## Crystals of space group Pm-3m that contain oxygen: lattice parameter a and density

For this table I ran the unnamed code with PBEsol on 7 crystals of space group Pm-3m that contain oxygen and took their lattice parameter a and density from the output. Keep in mind that the mean atomic mass is not a computed result. It is fixed by the composition.

| crystal | a (Å) | mean atomic mass (u) | density (g/cm³) |
|---|---|---|---|
| TiO | 4.0335 | 32 | 4.848 |
| Zn3CdO4 | 4.4016 | 47 | 7.255 |
| ZnCd3O4 | 4.6082 | 58 | 7.918 |
| Ca3TaO4 | 4.6125 | 46 | 6.179 |
| Ca3NbO4 | 4.6263 | 35 | 4.648 |
| Ca3VO4 | 4.6279 | 29 | 3.940 |
| Y3GaO | 4.6424 | 70 | 5.849 |

The spread in density is set by ZnCd3O4, at 7.918 g/cm³, and Ca3VO4, at 3.940 g/cm³. There is a loose tendency for crystals with a higher mean atomic mass to have a higher density too. Compare Y3GaO with Zn3CdO4. The mean atomic mass of Y3GaO is 70 u, that of Zn3CdO4 47 u, but the density of Y3GaO, 5.849 g/cm³, is lower than that of Zn3CdO4, 7.255 g/cm³. I should explain why Y3GaO is less dense than Zn3CdO4 when its atoms are heavier. Its volume per atom is 20.011 Å³, compared with 10.659 Å³ for Zn3CdO4, and that outweighs the extra mass.